For this part of the work we calculated the volume per atom and density of states near the Fermi level of 11 crystals that contain zinc, using optB86b-vdW as implemented in VASP 6.6.1, and the results are collected in the table below. The column for mean atomic mass is derived from the formulas alone and required no calculation.

```
crystal            mean atomic mass (u)  volume per atom (Å³)  DOS within 0.2 eV of the Fermi level (states/eV per atom)
ZnSiN2 (P-6m2)                     30.4                11.694                                                       0.28
ZnNi (P4/mmm)                      62.0                11.796                                                       0.30
ZnFe (CsCl type)                   60.6                12.173                                                       1.09
LiZnCu2 (P4/mmm)                   49.9                12.421                                                       0.29
MnZn (CsCl type)                   60.2                12.982                                                       0.58
Ti4ZnSnN2 (P-6m2)                  50.4                13.642                                                       0.59
ZnAl7 (P4/mmm)                     31.8                16.278                                                       0.39
LiZnAuSn (F-43m)                   97.0                17.723                                                       0.26
Zn2Ge3 (C2/m)                      69.7                18.160                                                       0.40
Zn2SnPb (Pm)                      114.2                22.423                                                       0.39
CaZn2Sb2 (P-3m1)                   82.9                25.427                                                       0.05
```

Of all the entries, ZnFe shows the highest density of states near the Fermi level, namely 1.09 states/eV per atom, and CaZn2Sb2 the lowest, namely 0.05 states/eV per atom. Within this set, the volume per atom does not follow the density of states near the Fermi level in any recognisable way.